## Calculated formation energy and mean nearest-neighbour distance of crystals that contain lead

Calculations with r2SCAN+rVV10 in VASP 6.6.1 were carried out for 13 crystals that contain lead. The table gives the resulting formation energy and mean nearest-neighbour distance. The column for mean atomic mass requires no calculation of the kind described above. It is determined by the formula.

```
crystal             formation energy (eV/atom)  mean nearest-neighbour distance (Å)  mean atomic mass (u)
PbTe (rock salt)                         −0.51                                 3.25                 167.4
Ta3Pb (Pm-3n)                             0.21                                 2.75                 187.5
Ca3PbO (Pm-3m)                           −1.77                                 2.62                  68.7
GePb3C4 (Pmm2)                            0.98                                 2.06                  92.8
CdPbS2 (Cm)                              −0.58                                 2.68                  95.9
ZnWPb2O6 (Fm-3m)                         −1.86                                 2.11                  76.0
PbO (wurtzite)                           −1.06                                 2.34                 111.6
PbSb2Te4 (R-3m)                          −0.23                                 3.09                 137.3
ZnCdPbO3 (P4mm)                          −1.11                                 2.15                  72.2
SrPb3O4 (I4mm)                           −1.67                                 2.33                  96.7
Ru4Si3Pb (R3)                            −0.23                                 2.44                  87.0
Si4Ge2PbC3 (Imm2)                         0.25                                 2.04                  50.1
Pb4Bi2Te2S5 (R-3m)                       −0.58                                 2.99                 127.9
```

On the whole, the mean atomic mass is higher where the mean nearest-neighbour distance is larger, though the tendency is not strict. The tendency does not hold for Ca3PbO and GePb3C4. Although the mean nearest-neighbour distance of Ca3PbO is larger (2.62 Å, compared with 2.06 Å), its mean atomic mass of 68.7 u is lower than the 92.8 u of GePb3C4. Likewise, CdPbS2 does not follow the tendency when set beside PbO. Its mean nearest-neighbour distance is larger (2.68 Å against 2.34 Å for PbO), and yet its mean atomic mass (95.9 u) is lower than that of PbO (111.6 u). The largest mean nearest-neighbour distance in the table belongs to PbTe, at 3.25 Å. The smallest belongs to Si4Ge2PbC3, at 2.04 Å.